## Fermi velocity and formation energy of crystals that contain tantalum

With VASP 6.6.1, the Fermi velocity and formation energy were computed at the PBEsol level for 8 crystals that contain tantalum, which are collected in the following table.

\begin{tabular}{lrr}
\hline
crystal & mean Fermi velocity (×10⁵ m/s) & formation energy (eV/atom) \\
\hline
TaWN2 (Pmm2) & 5.19 & -0.83 \\
TaPt2Mo (Pmm2) & 5.11 & -0.53 \\
Ta2CN (P3m1) & 3.48 & -0.40 \\
TaWC2 (Pmm2) & 3.69 & -0.22 \\
TaNbMo2 (Imm2) & 6.53 & -0.15 \\
TaAu (P4/nmm) & 2.87 & -0.10 \\
TaWSi2 (R-3m) & 4.66 & 0.24 \\
TaAg (Cmmm) & 5.60 & 0.32 \\
\hline
\end{tabular}

When the crystals are ordered by Fermi velocity, the values of the formation energy show no clear trend.